Computed values of band gap and maximum atomic spin moment for crystals that contain oxygen

For 10 crystals that contain oxygen, the band gap and maximum atomic spin moment were calculated with r2SCAN, using VASP, and the results are collected in the following table. The crystal structures had been relaxed with PBE before these calculations were made. Unlike the other columns, the mean atomic mass is obtained from the formula alone and was not calculated.

```
crystal     structure  band gap (eV)  mean atomic mass (u)  max. spin moment of an atom (μB)
TiNbV2O8         C2/m          0.000                  30.9                             1.422
HfTiV2O8         Immm          0.000                  38.0                             1.029
LiAg3Rh2O6       C2/m          0.000                  52.7                             0.563
La3TiAl2O9     P4/mmm          0.000                  44.2                             0.686
TiV2WO8            Pm          0.000                  38.5                             1.639
HfVO4            Cmmm          0.254                  48.9                             1.031
MgCu2O4        spinel          0.549                  30.8                             0.946
MnCdO3         I4/mcm          0.661                  43.1                             2.766
ScFeBi2O6          R3          1.865                  61.5                             4.092
Sr2MnSnO6       P-3m1          2.457                  44.5                             2.879
```

Crystals with a larger band gap are generally found to have a larger maximum atomic spin moment as well, although the trend is not followed in every case. Exceptions do occur. For MgCu2O4, a band gap of 0.549 eV is found together with a maximum atomic spin moment of 0.946 μB, and for TiV2WO8, a band gap of 0.000 eV together with a maximum atomic spin moment of 1.639 μB. Thus MgCu2O4 has the larger band gap, but its maximum atomic spin moment is smaller. A mean band gap of 0.000 eV is obtained for the 4 crystals that contain titanium, and one of 0.964 eV for the rest.